## Calculated band gap and effective electron mass of crystals of space group Cm

The following table reports calculated band gap and effective electron mass for 12 crystals of space group Cm, obtained with r2SCAN in the unnamed code.

```
crystal        band gap (eV)  electron mass (mₑ)
La4C4S3O               2.281                2.31
NaLi2TaSe3S            3.022                1.51
La5YO9                 4.272                1.33
Zn2PbTe2Se             0.717                0.44
ZnBe2CdTe2Se2          1.827                0.19
MgZn4HgSe2S4           1.536                0.17
Zn3HgTeS3              0.429                0.13
AlGa2In3N6             1.059                0.13
MgZnCd4Te6             1.435                0.11
Cd3HgTe2SeS            0.541                0.06
ZnHgSe2                0.403                0.05
AlIn2SbAs2             0.485                0.05
```

In general, the effective electron mass increases with the band gap, so that a larger band gap mostly goes along with a larger effective electron mass. For La5YO9 and La4C4S3O the trend is reversed: La5YO9 has the larger band gap of the two (4.272 eV against 2.281 eV), while its effective electron mass is smaller (1.33 mₑ against 2.31 mₑ). With a band gap of 4.272 eV, La5YO9 stands at the upper end of the range, while ZnHgSe2, at 0.403 eV, marks the lower end. It should be kept in mind that such calculations do not establish whether every one of these crystals can be synthesised, and several exist only on paper.